All entries in the table below, the substitution energy, distance to the site's neighbours and change in volume per atom of 10 silver-doped crystals, are results of calculations with PBEsol performed in VASP.

| crystal | crystal structure | defect | substitution energy (eV) | mean distance to neighbours (Å) | change in volume (%) |
|---|---|---|---|---|---|
| KMgF3 | cubic perovskite | Ag-doped, cell of 35 atoms | 4.31 | 2.7945 | -0.861 |
| SrMg2Sb2 | P-3m1 | Ag-doped, cell of 30 atoms | 1.29 | 2.8638 | -0.847 |
| ZnCdO2 | P3m1 | Ag-doped, cell of 36 atoms | 2.67 | 2.1889 | -0.659 |
| MgZnCd4S6 | P3m1 | Ag-doped, cell of 48 atoms | 1.91 | 2.4689 | -0.517 |
| MgGaAu | P-62m | Ag-doped, cell of 27 atoms | 0.75 | 2.7352 | -0.350 |
| Y2MgC2 | P-6m2 | Ag-doped, cell of 35 atoms | 1.12 | 2.1641 | -0.305 |
| TiAu4 | I4/m | Ag-doped, cell of 30 atoms | 0.23 | 2.8596 | -0.060 |
| PtIrSi2 | P2_1/m | Ag-doped, cell of 32 atoms | 2.32 | 2.6684 | 0.645 |
| LiPd | CsCl type | Ag-doped, cell of 32 atoms | 0.08 | 2.5963 | 0.824 |
| Al2Cu | CdI2 type | Ag-doped, cell of 27 atoms | 0.23 | 2.7513 | 1.468 |

There is a general tendency for the change in volume per atom to be smaller where the substitution energy is higher. One exception is Ag-doped PtIrSi2: its substitution energy of 2.32 eV is higher than that of Ag-doped MgGaAu (0.75 eV), but its change in volume per atom, 0.645 %, is larger than the -0.350 % of Ag-doped MgGaAu. For the 5 crystals that contain magnesium, the change in volume per atom averages -0.576 %. The other crystals in the table average 0.444 %. In this set, no crystal exceeds Ag-doped Al2Cu in change in volume per atom (1.468 %), and none falls below Ag-doped KMgF3 (-0.861 %). The energies listed are for neutral defects, where atoms are exchanged with the pure elements.